### Mean nearest-neighbour distance, bulk modulus and Young's modulus across a set of crystals of space group Cmcm that contain nickel

The table lists 7 crystals of space group Cmcm that contain nickel together with their mean nearest-neighbour distance, bulk modulus and Young's modulus, as calculated with MACE-MPA-0 in MACE 0.3.16.

| crystal | mean nearest-neighbour distance (Å) | bulk modulus (GPa) | Young's modulus (GPa) |
|---|---|---|---|
| CoNi2B3 | 1.9420 | 255 | 287.99 |
| Fe2NiB3 | 1.9532 | 235 | 340.44 |
| FeNi2 | 2.4894 | 193 | 231.22 |
| AlNiRu | 2.5500 | 178 | 156.93 |
| Al2CoNi | 2.4782 | 177 | 219.90 |
| Ni2CuSn | 2.5528 | 145 | 144.43 |
| NiCu2Sn | 2.5830 | 123 | 117.08 |

As a rough rule here, the larger the mean nearest-neighbour distance, the lower the Young's modulus. Fe2NiB3 and CoNi2B3 go against this. The mean nearest-neighbour distance of Fe2NiB3 is larger (1.9532 Å versus 1.9420 Å), but its Young's modulus, 340.44 GPa, is higher than the 287.99 GPa of CoNi2B3. Of the crystals in the table, NiCu2Sn has the largest mean nearest-neighbour distance, at 2.5830 Å, and CoNi2B3 the smallest, at 1.9420 Å.